For 6 point defects in crystals that contain barium I computed the maximum atomic spin moment and maximum shift of a host atom with LDA in the unnamed code, and the results are collected in the table below.

```
crystal     crystal structure                                                                 defect  max. spin moment of an atom (μB)  max. shift of a host atom (Å)
Ba4ICl7                    Pm                             Cl vacancy (site 6 of 7), cell of 23 atoms                              0.04                            0.1
BaSrTiSnO6               Pmm2                             O vacancy (next to 1 Ti), cell of 29 atoms                              0.32                            0.3
BaTiO3                   Amm2  Ti vacancy, +2.4% biaxial strain in the (001) plane, cell of 29 atoms                              0.34                            0.3
Ba3GeO5                I4/mcm                            Ba vacancy (10-fold site), cell of 35 atoms                              0.44                            0.3
Ba2ZrTiO6                P4mm                                           Ti vacancy, cell of 39 atoms                              0.45                            0.3
Ba3TiO5                I4/mcm                            Ba vacancy (10-fold site), cell of 35 atoms                              0.44                            0.3
```

On the whole, a larger maximum shift of a host atom goes along with a larger maximum atomic spin moment in this set. The maximum atomic spin moment spans from 0.04 μB for the Cl vacancy in Ba4ICl7 up to 0.45 μB for the Ti vacancy in Ba2ZrTiO6.